### Computed band gaps across crystals that contain zinc

So far, 12 crystals that contain zinc have been calculated with mTASK in VASP, and their band gaps are listed in the table. As input, the calculations used structures previously relaxed with HSE06. Only the mean atomic mass does not come from the calculations, since it follows directly from the formula. These calculations leave open whether all the crystals can be made, and some are known only on paper.

| crystal | structure | mean atomic mass (u) | band gap (eV) |
|---|---|---|---|
| ZnBeTeSe | I-4m2 | 70.2 | 3.145 |
| ZnBeTeSe | Pmm2 | 70.2 | 2.677 |
| Zn2PbO4 | Cmmm | 57.4 | 1.146 |
| Zn3P2 | P4_2/nmc | 51.6 | 1.111 |
| ZnCdSn2O6 | R3 | 51.1 | 2.569 |
| ZnCu2GeS4 | I-42m | 49.2 | 1.415 |
| ZnS | wurtzite | 48.7 | 4.143 |
| ZnSnO3 | R3c | 46.4 | 2.904 |
| ZnSnO3 | R-3 | 46.4 | 3.236 |
| Zn2SnO4 | Cmmm | 44.8 | 2.375 |
| ZnO | wurtzite | 40.7 | 2.133 |
| Zn2GeO4 | Cmmm | 38.2 | 2.723 |

Among these crystals, ZnS has the largest band gap (4.143 eV) and Zn3P2 the smallest (1.111 eV). Across these crystals, band gap does not follow mean atomic mass in any obvious way.

In the series Zn2GeO4 2.723 eV, Zn2SnO4 2.375 eV, Zn2PbO4 1.146 eV, where one element moves down its group, the band gap falls at each step. Close in mean atomic mass, at 49.2 u and 48.7 u, ZnCu2GeS4 and ZnS still lie well apart in band gap, with 1.415 eV and 4.143 eV.